I ran r2SCAN calculations in the unnamed plane-wave code for 7 crystals that contain nickel, and the table gives the electron–phonon coupling constant, density and phonon-limited resistivity at 300 K that came out of them.

```
crystal  structure  electron–phonon coupling λ  density (g/cm³)  resistivity from phonons at 300 K (μΩ cm)
Al3NiAg       P3m1                        0.17              5.3                                        6.4
BeNi     CsCl type                        0.28              6.5                                        6.7
ZrAlNi2   P6_3/mmc                        0.44              6.8                                       23.5
NiH      rock salt                        0.23              8.0                                        5.0
ZrNi2Sb   P6_3/mmc                        0.55              8.7                                       59.8
NiCu3         Cmmm                        0.09              9.3                                        2.9
Ni3Sn     P6_3/mmc                        0.16              9.8                                       11.6
```

As a tendency, the electron–phonon coupling constant and the phonon-limited resistivity at 300 K rise together in this table. NiH and Ni3Sn go against this: with 0.23 against 0.16, NiH has the larger electron–phonon coupling constant, while its phonon-limited resistivity at 300 K (5.0 μΩ cm) is lower than that of Ni3Sn (11.6 μΩ cm). The phonon-limited resistivity at 300 K ranges from 2.9 μΩ cm for NiCu3 to 59.8 μΩ cm for ZrNi2Sb.